### Table of gap between filled and empty levels and maximum atomic spin moment for point defects in crystals that contain gallium

The table lists gap between filled and empty levels and maximum atomic spin moment for 9 point defects in crystals that contain gallium, calculated with rSCAN in VASP. Structures were relaxed beforehand with r2SCAN.

| crystal | crystal structure | defect | gap between filled and empty levels (eV) | max. spin moment of an atom (μB) |
|---|---|---|---|---|
| GaAlN2 | P3m1 | Al vacancy (site 1 of 2), cell of 31 atoms | 0.472 | 0.544 |
| GaAlP2 | R3m | S-doped, cell of 28 atoms | 0.137 | 0.273 |
| Al2GaF9 | Cmmm | O-doped, cell of 24 atoms | 2.031 | 0.744 |
| GaHO2 | Pmn2_1 | Mg-doped, cell of 32 atoms | 0.000 | 0.230 |
| GaCuSe2 | I-42d | 25% Hf | 0.000 | 0.427 |
| AlGaPN | Pmn2_1 | 25% Mn | 0.000 | 3.667 |
| ScAl2GaO6 | Imm2 | P-doped, cell of 40 atoms | 1.080 | 0.306 |
| MgScGaO4 | Imma | Ga vacancy, cell of 27 atoms | 0.000 | 0.431 |
| Al3Ga2InN6 | Cm | Al vacancy (site 3 of 3), cell of 35 atoms | 0.185 | 0.538 |

No consistent trend links maximum atomic spin moment and gap between filled and empty levels in these data.